## Band gap and effective hole mass for a set of crystals that contain cadmium

So far, 9 crystals that contain cadmium have been calculated with LDA in CP2K, and their band gap and effective hole mass are listed in the table. All structures come from an earlier relaxation with r2SCAN.

```
crystal       structure  band gap (eV)  hole mass (mₑ)
Cd3Cu2Sn3O8          C2           0.38             1.1
CdAg2SiS4         I-42m           0.71             0.9
Mg2Cd3Sn3O8          C2           0.85             0.8
Mg3CdTeS3          P3m1           0.70             0.4
MgCd7Se2S6         P3m1           0.54             0.3
CdS                P3m1           0.78             0.2
Cd5SeS4            Imm2           0.58             0.2
Cd2SeS       I2_12_12_1           0.48             0.1
Cd5Te4Se            I-4           0.42             0.1
```

For band gap, the range runs from 0.38 eV for Cd3Cu2Sn3O8 up to 0.85 eV for Mg2Cd3Sn3O8. Here, band gap seems unrelated to effective hole mass. On average, the band gap comes to 0.51 eV for the 4 crystals that contain selenium, against 0.68 eV for the rest.